## Formation energy and volume per atom for crystals of space group P2_13

We calculated formation energy and volume per atom for 9 crystals of space group P2_13. The method was PBEsol. The program was Quantum ESPRESSO. The results are listed below.

| crystal | formation energy (eV/atom) | volume per atom (Å³) |
|---|---|---|
| FeSi | −0.6260 | 10.67 |
| NiSi | −0.4854 | 11.14 |
| CrSi | −0.3670 | 11.76 |
| CoGe | −0.2728 | 11.90 |
| RuSi | −0.7036 | 12.88 |
| IrSi | −0.6557 | 13.17 |
| AlIr | −0.7669 | 13.92 |
| RuGe | −0.3167 | 14.07 |
| ZnPt | −0.4426 | 14.27 |

The formation energy ranges from −0.7669 eV/atom for AlIr to −0.2728 eV/atom for CoGe. Knowing the formation energy of a crystal here says little about its volume per atom.